The following data cover 15 films that contain cobalt. For each, the table gives the work function and density of states near the Fermi level, calculated with LDA in VASP 6.6.1. All structures were first relaxed with PBEsol. Only then were the listed properties calculated, with a different method.

| crystal | crystal structure | film | work function (eV) | DOS within 0.2 eV of the Fermi level (states/eV per atom) |
|---|---|---|---|---|
| CoB(001) | Pnma | 3.9 Å | 5.54 | 1.19 |
| Co2PBr(11-20) | P-6m2 | 9.6 Å | 5.47 | 0.82 |
| Co3Se4(001) | – | 11 Å, Se at the surface | 5.27 | 0.91 |
| Fe2Co(010) | – | 8 Å, Fe at the surface | 5.21 | 1.13 |
| TaCo3(111) | Cu3Au type | 8.3 Å | 5.18 | 1.63 |
| Fe2CoNi(110) | P4/mmm | 4.1 Å | 5.12 | 0.94 |
| Co2NiSi6(10-10) | P-3m1 | 6.5 Å | 5.08 | 0.49 |
| CoPtSi4(101) | P4/mmm | 6.4 Å | 5.02 | 0.21 |
| Mn2CoNi(110) | P4/mmm | 8.1 Å | 4.99 | 1.22 |
| CoPdGe(100) | P4/nmm | 8.9 Å | 4.97 | 1.01 |
| ZrCo2Si2(100) | I4/mmm | 3.7 Å | 4.88 | 0.92 |
| Al3CoCu(11-20) | P3m1 | 6.1 Å | 4.86 | 0.55 |
| Al2CoPt(010) | Pmc2_1 | 5.2 Å | 4.43 | 0.66 |
| Fe4Co(001) | I4/mmm | 14.1 Å | 4.35 | 1.19 |
| Ca5Co6Pd4Si10(100) | – | 10 Å, Pd at the surface | 4.30 | 0.63 |

The density of states near the Fermi level does not follow the work function in any clear way across the crystals listed. The work function ranges from 4.30 eV for Ca5Co6Pd4Si10(100) to 5.54 eV for CoB(001).